### Computed mean nearest-neighbour distance, minimum optical phonon frequency and maximum zone-centre phonon frequency without LO shift of crystals that contain ruthenium

Collected below are the mean nearest-neighbour distance, minimum optical phonon frequency and maximum zone-centre phonon frequency without LO shift of 13 crystals that contain ruthenium, obtained from MACE-MPA-0 calculations carried out with MACE.

| crystal | mean nearest-neighbour distance (Å) | min. optical phonon at Γ (cm⁻¹) | max. phonon at Γ, no LO shift (cm⁻¹) |
|---|---|---|---|
| Ce2AlRuO6 (I4/m) | 2.01 | -148.9 | 685.30 |
| SrCdRuO4 (I4mm) | 2.09 | -99.0 | 683.91 |
| ZrRu2PbO6 (P4/mmm) | 2.11 | -228.3 | 772.22 |
| CoIr2RuSi8 (P4mm) | 2.41 | 71.9 | 361.30 |
| Fe2CoRu (P4/mmm) | 2.50 | 140.3 | 234.10 |
| Al3NiIrRu (P4mm) | 2.55 | 97.8 | 360.06 |
| Zr2Ru2AsP (P-6) | 2.57 | 77.6 | 317.52 |
| MnNiRuGe (F-43m) | 2.57 | 169.8 | 221.45 |
| CuRu (P4/mmm) | 2.59 | 149.6 | 220.16 |
| CuRu3 (Pmm2) | 2.61 | 101.7 | 216.15 |
| CoRu7 (Cmmm) | 2.62 | -214.8 | 221.05 |
| NbCoIrRu (Pmmm) | 2.69 | 108.2 | 199.51 |
| AlRuMo2 (Heusler) | 2.70 | -48.7 | 306.45 |

The mean nearest-neighbour distance ranges from 2.01 Å for Ce2AlRuO6 to 2.70 Å for AlRuMo2. The table shows a general tendency for the maximum zone-centre phonon frequency without LO shift to decrease with increasing mean nearest-neighbour distance, even if individual crystals depart from it. A comparison of AlRuMo2 with CuRu runs the other way. With 2.70 Å against 2.59 Å, the mean nearest-neighbour distance of AlRuMo2 is larger, while its maximum zone-centre phonon frequency without LO shift, 306.45 cm⁻¹ against 220.16 cm⁻¹, is higher. In the case of Zr2Ru2AsP and Fe2CoRu, the trend fails as well. With 2.57 Å, the mean nearest-neighbour distance of Zr2Ru2AsP is larger than that of Fe2CoRu (2.50 Å), whereas the maximum zone-centre phonon frequency without LO shift of Zr2Ru2AsP, at 317.52 cm⁻¹, is higher than the 234.10 cm⁻¹ of Fe2CoRu. In the table of phonon frequencies, a negative entry denotes an imaginary frequency. Such a mode indicates that the structure is not stable in the form considered here.